# Computed electron affinity and mean nearest-neighbour distance across films with (100) faces that contain sulfur

The following table gives electron affinity and mean nearest-neighbour distance for each of 6 films with (100) faces that contain sulfur, as calculated at the LDA level in GPAW 26.7.0.

```
crystal          crystal structure    film  electron affinity (eV)  mean nearest-neighbour distance (Å)
BeGaAgS3(100)                  P-1  14.6 Å                   5.548                                2.168
CuAsS(100)                    Pnma  11.2 Å                   4.436                                2.221
Ga2S3(100)                    Imm2   5.4 Å                   4.338                                2.200
Li2Bi2Se3S(100)               Imm2   5.6 Å                   4.188                                2.583
Zn3SeS2(100)                  Imm2   3.8 Å                   3.463                                2.234
LiAgS(100)                    Cmcm   9.0 Å                   3.365                                2.347
```

The mean nearest-neighbour distance and the electron affinity tend to move in opposite directions: a larger mean nearest-neighbour distance usually comes with a smaller electron affinity. Not every pair follows the rule. For CuAsS(100) the mean nearest-neighbour distance is 2.221 Å and for Ga2S3(100) it is 2.200 Å, yet the electron affinity of CuAsS(100) (4.436 eV) is larger than that of Ga2S3(100) (4.338 eV).